For 11 films with (111) faces, the density of states near the Fermi level and work function below were calculated with rSCAN in GPAW 26.7.0. All calculations use structures relaxed earlier with PBEsol.

```
crystal,crystal structure,film,DOS within 0.2 eV of the Fermi level (states/eV per atom),work function (eV)
Mg4Ge3Sn2(111),–,"11 Å, Sn at the surface",0.14,4.11
LiCd(111),Fd-3m,15.3 Å,0.44,3.98
Al3Rh(111),Cu3Au type,17.7 Å,0.25,4.40
Au(111),bcc,9.4 Å,0.31,5.02
Cu3Au(111),Cu3Au type,8.6 Å,0.29,5.00
NiSi2(111),–,"12 Å, Si at the surface",0.28,4.71
Ga2Au(111),–,"10 Å, Ga at the surface",0.42,4.44
Ni2CuSi3(111),–,"12 Å, Cu at the surface",0.29,4.24
Pd(111),fcc,17.9 Å,2.00,5.34
Ga4Au3Sb2(111),–,"10 Å, Sb at the surface",0.32,4.34
Cd(111),–,"13 Å, Cd at the surface",0.35,4.19
```

Knowing the density of states near the Fermi level of a crystal in this table says little about its work function.